For this report, the Fermi velocity and density of states near the Fermi level of 15 crystals that contain selenium were calculated with PW91 using FLEUR MaX-R8.1, and the results are collected in the following table. For the structures, I used geometries that had been relaxed earlier with PBE. While the other values come from the calculations, the mean atomic mass is fixed by the formula of each crystal.

```
crystal           mean atomic mass (u)  mean Fermi velocity (×10⁵ m/s)  DOS within 0.2 eV of the Fermi level (states/eV per atom)
Hg2SeS (R-3m)                      128                            5.43                                                       0.49
ZrSe (NiAs type)                    85                            4.17                                                       0.37
LuSe (rock salt)                   127                            8.30                                                       0.50
CoSe (NiAs type)                    69                            3.27                                                       0.96
BiSe (rock salt)                   144                            9.38                                                       0.75
TiSe (NiAs type)                    63                            2.53                                                       0.65
In2TeSe (P4/mmm)                   109                            8.26                                                       0.45
HgPSe2 (R-3m)                       97                            6.68                                                       0.50
TiMoSe2 (P-3m1)                     75                            3.49                                                       0.78
LaSe (rock salt)                   109                            6.28                                                       0.65
Cd2TeSe (R-3m)                     108                            4.47                                                       0.32
ScSe (rock salt)                    62                            6.20                                                       0.65
FeSe (NiAs type)                    67                            2.76                                                       1.12
YSe (rock salt)                     84                            8.08                                                       0.52
TiWSe2 (P-3m1)                      97                            3.81                                                       0.75
```

The Fermi velocity and the mean atomic mass appear to be linked, since a higher Fermi velocity generally comes with a higher mean atomic mass in this set. Not all crystals fit this pattern, as the case of ScSe and TiMoSe2 shows: the Fermi velocity of ScSe is higher (6.20 ×10⁵ m/s against 3.49 ×10⁵ m/s), while its mean atomic mass is lower (62 u against 75 u). At 9.38 ×10⁵ m/s, the Fermi velocity of BiSe is the highest in the table, whereas TiSe has the lowest Fermi velocity, with 2.53 ×10⁵ m/s. With a Fermi velocity of 6.28 ×10⁵ m/s, LaSe is very close to ScSe at 6.20 ×10⁵ m/s, yet the mean atomic mass of LaSe is 109 u compared with 62 u for ScSe. For the series ScSe 6.20 ×10⁵ m/s, YSe 8.08 ×10⁵ m/s, LaSe 6.28 ×10⁵ m/s, in which a single element moves down its group, the Fermi velocity changes irregularly rather than rising or falling throughout.